The 9 crystals of space group C2/m in the table below were calculated with LAK in VASP 6.6.1, and for each we give the band gap, formation energy and mean nearest-neighbour distance.

| crystal | band gap (eV) | formation energy (eV/atom) | mean nearest-neighbour distance (Å) |
|---|---|---|---|
| Mg2P2O7 | 6.4 | −2.8500 | 1.620 |
| Mg2As2O7 | 4.3 | −2.1346 | 1.756 |
| Pb2SO5 | 3.6 | −1.7147 | 1.795 |
| Mg2Sb2O7 | 3.0 | −2.1218 | 1.917 |
| HfTiSn2O8 | 2.7 | −2.8284 | 2.021 |
| Mg2Bi2O7 | 0.9 | −1.5415 | 2.027 |
| TiNbRe2 | 0.0 | −0.3317 | 2.722 |
| NbAs2 | 0.0 | −0.5148 | 2.638 |
| Ti2SiGe | 0.0 | −0.3970 | 2.629 |

The band gap and the mean nearest-neighbour distance largely run against each other here: a larger band gap usually comes with a smaller mean nearest-neighbour distance. Down the group, the band gap decreases without interruption: Mg2P2O7 6.4 eV, Mg2As2O7 4.3 eV, Mg2Sb2O7 3.0 eV, Mg2Bi2O7 0.9 eV.